### Young's modulus and Debye temperature of crystals that contain gallium

For 13 crystals that contain gallium, I ran SevenNet-l3i5 calculations in SevenNet and collected the Young's modulus and Debye temperature in the table below.

```
crystal             Young's modulus (GPa)  elastic Debye temperature (K)
Cs4NbGaBr12 (R-3m)                   8.08                           87.7
AlGa2InS6 (Cm)                      40.14                          251.5
Ga6InSb5P2 (R3m)                    51.18                          214.5
Ga2Pt3Sn2 (Cm)                      58.88                          167.7
Ga2SbAs (P-4m2)                     60.38                          234.9
Nb3AlGa2N8 (Pm)                     85.60                          361.4
Sc3GaN4 (P-43m)                    130.42                          490.4
AlGaCu2O4 (P-3m1)                  170.07                          513.6
LuGaIn2O6 (R3)                     171.30                          419.9
Mg4GaCuO6 (P2/m)                   185.55                          616.8
AlGa3In2N6 (P31m)                  196.31                          508.2
GaN (zinc blende)                  229.06                          567.2
ScAlGaN3 (Imm2)                    257.63                          681.9
```

- Cs4NbGaBr12 sits at the low end with a Young's modulus of 8.08 GPa, and ScAlGaN3 at the high end with 257.63 GPa.
- There is a tendency for the Young's modulus to be higher where the Debye temperature is higher.
- An exception to this is AlGa2InS6 compared with Ga2Pt3Sn2. Its Debye temperature is higher (251.5 K against 167.7 K), and still its Young's modulus (40.14 GPa) is lower than that of Ga2Pt3Sn2 (58.88 GPa).
- Split the table into the 5 crystals that contain nitrogen and the others: the mean Young's modulus is 179.80 GPa for the first group and 93.20 GPa for the second.

Keep in mind that these calculations say nothing about whether each crystal can be made. Some of them exist only on paper.